The table below lists the lattice parameter c and transverse speed of sound of 9 crystals of space group R-3c, all calculated with PET-OMat-S in UPET.

| crystal | c (Å) | transverse speed of sound (km/s) |
|---|---|---|
| Pd2RuBi3 | 17.1013 | 1.65 |
| Sr3As2 | 20.7909 | 1.99 |
| In2S3 | 17.8557 | 2.15 |
| Ru2O3 | 13.2446 | 2.64 |
| Al2Se3 | 17.4419 | 2.86 |
| InBO3 | 15.7458 | 3.64 |
| VBO3 | 14.7710 | 4.51 |
| ScBO3 | 15.4196 | 4.82 |
| Al2O3 | 13.1141 | 6.20 |

Most of the time, the crystals whose lattice parameter c is larger are the ones whose transverse speed of sound is lower. One case that goes against this is In2S3 compared with Pd2RuBi3. With a lattice parameter c of 17.8557 Å against 17.1013 Å, In2S3 has the larger lattice parameter c, but its transverse speed of sound of 2.15 km/s is higher than the 1.65 km/s of Pd2RuBi3. Ru2O3 and Al2O3 have nearly the same lattice parameter c (13.2446 Å and 13.1141 Å), but their transverse speeds of sound are clearly different (2.64 km/s and 6.20 km/s).